# Computed elastic constant C44 and bulk modulus of crystals that contain cadmium

Calculated here with Stillinger-Weber in LAMMPS 22 Jul 2025: elastic constant C44 and bulk modulus of 7 crystals that contain cadmium, one row per crystal.

| crystal | C44 (GPa) | bulk modulus (GPa) |
|---|---|---|
| Zn3Cd2TeS4 (R3m) | 28 | 88.10 |
| Cd2Hg5S7 (R3m) | 26 | 66.33 |
| Cd2TeS (R3m) | 26 | 48.72 |
| Cd8Te3Se4S (R3m) | 25 | 49.17 |
| Zn3Cd2Te3Se2 (R3m) | 24 | 54.91 |
| Cd2HgTe3 (P3m1) | 16 | 42.51 |
| Cd2Hg6Te6SeS (R3m) | 16 | 45.83 |

Those that contain mercury, 3 in number, average an elastic constant C44 of 19 GPa. For the other crystals the mean is 26 GPa. As a rule, though with exceptions, the elastic constant C44 is higher in crystals whose bulk modulus is higher. Compared with Cd2TeS, Zn3Cd2Te3Se2 has a higher bulk modulus, 54.91 GPa against 48.72 GPa, and nevertheless a lower elastic constant C44, 24 GPa against 26 GPa.

Not all of these crystals are known to be makeable, and calculations like these cannot tell. Some are paper crystals only.